The table below lists the formation energy, volume per atom and density of 8 crystals of space group R3m, calculated with PBE in VASP. The mean atomic mass needs no calculation, since it follows from the formula alone.

| crystal | formation energy (eV/atom) | volume per atom (Å³) | density (g/cm³) | mean atomic mass (u) |
|---|---|---|---|---|
| Al5As2P2N | -0.49 | 19.70 | 3.04 | 36.07 |
| Al2Ga2BP5 | -0.34 | 19.05 | 3.13 | 35.91 |
| AlGa4P5 | -0.46 | 20.85 | 3.67 | 46.07 |
| Y2Sc4InN7 | -1.50 | 12.65 | 5.35 | 40.75 |
| CrCuAsBr | -0.01 | 20.65 | 5.44 | 67.59 |
| Sb3As5 | 0.01 | 26.00 | 5.91 | 92.49 |
| Sn5As3 | 0.01 | 26.11 | 6.50 | 102.29 |
| Zr2HfCrN4 | -1.42 | 11.15 | 8.73 | 58.62 |

On the whole, the formation energy is higher where the volume per atom is larger. Compare Al5As2P2N with Al2Ga2BP5: Al5As2P2N has the larger volume per atom (19.70 Å³ against 19.05 Å³) but the lower formation energy (-0.49 eV/atom against -0.34 eV/atom). At the top of the range for volume per atom is Sn5As3, with 26.11 Å³. At the bottom is Zr2HfCrN4, with 11.15 Å³.